Table of elastic constant C12, density and volume per atom for crystals that contain zirconium

In the following table you will find 8 crystals that contain zirconium together with their elastic constant C12, density and volume per atom. All of these numbers were calculated with PET-MAD-S 1.6 in UPET.

```
crystal,C12 (GPa),density (g/cm³),volume per atom (Å³)
Sr2ZrHfO6 (P4/mmm),128.75,6.4,14.08
Zr2Nb3C2N3 (I4mm),217.43,7.5,11.64
ZrO2 (P4_2/nmc),207.10,6.0,11.31
Zr2TiSi2 (P4/mbm),60.83,5.4,17.72
Zr7Nb2 (P-6m2),83.27,6.9,22.04
ZrHf3N4 (Pm-3m),77.62,12.1,11.76
ZrSi2C3 (P6_3mc),92.43,4.1,12.30
MgZr4GeC2 (P-6m2),49.66,5.7,17.84
```

Of all the crystals here, Zr2Nb3C2N3 has the highest elastic constant C12 (217.43 GPa), while MgZr4GeC2 has the lowest (49.66 GPa). On the whole, the elastic constant C12 is lower where the volume per atom is larger, though not in every case. Sr2ZrHfO6 and ZrHf3N4 go against this: with 14.08 Å³ against 11.76 Å³, Sr2ZrHfO6 has the larger volume per atom, while its elastic constant C12 (128.75 GPa) is higher than that of ZrHf3N4 (77.62 GPa). A similar volume per atom does not guarantee a similar elastic constant C12. Zr2Nb3C2N3 has 11.64 Å³ and ZrHf3N4 has 11.76 Å³, but their elastic constants C12 are 217.43 GPa and 77.62 GPa.